So far, 12 crystals of two elements have been calculated with PBE0 in VASP, and their minimum direct gaps are listed in the table. Relaxation of the structures had been done with PBEsol before this step. Mean atomic masses were taken from the formulas, not from the calculations.

\begin{tabular}{lrrr}
\hline
crystal & structure & mean atomic mass (u) & minimum direct gap (eV) \\
\hline
SiO2 & P6\_222 & 20.03 & 8.28 \\
CaCl2 & Pnnm & 36.99 & 7.76 \\
MgO & rock salt & 20.15 & 7.14 \\
Y2O3 & P-3m1 & 45.16 & 6.93 \\
TiO2 & P3\_221 & 26.62 & 5.90 \\
ZnO & rock salt & 40.69 & 4.64 \\
K2S & antifluorite & 36.75 & 4.34 \\
GaP & zinc blende & 50.35 & 3.59 \\
AlAs & wurtzite & 50.95 & 3.22 \\
Si3Ge & R3m & 39.22 & 2.50 \\
Sn3N4 & P6\_3/m & 58.88 & 2.07 \\
SiGe4 & Imma & 63.72 & 1.48 \\
\hline
\end{tabular}

At 8.28 eV, the minimum direct gap of SiO2 is the largest in the set, while SiGe4 comes lowest with 1.48 eV. Looking across the table, minimum direct gap tends to fall as mean atomic mass rises, although the trend is not strict. The trend does not hold for Y2O3 and K2S. Although Y2O3 has the higher mean atomic mass (45.16 u against 36.75 u), its minimum direct gap is larger: 6.93 eV against 4.34 eV. In the comparison of CaCl2 with TiO2, we found a further exception. Here CaCl2 has the higher mean atomic mass (36.99 u versus 26.62 u for TiO2), and still its minimum direct gap is larger (7.76 eV versus 5.90 eV).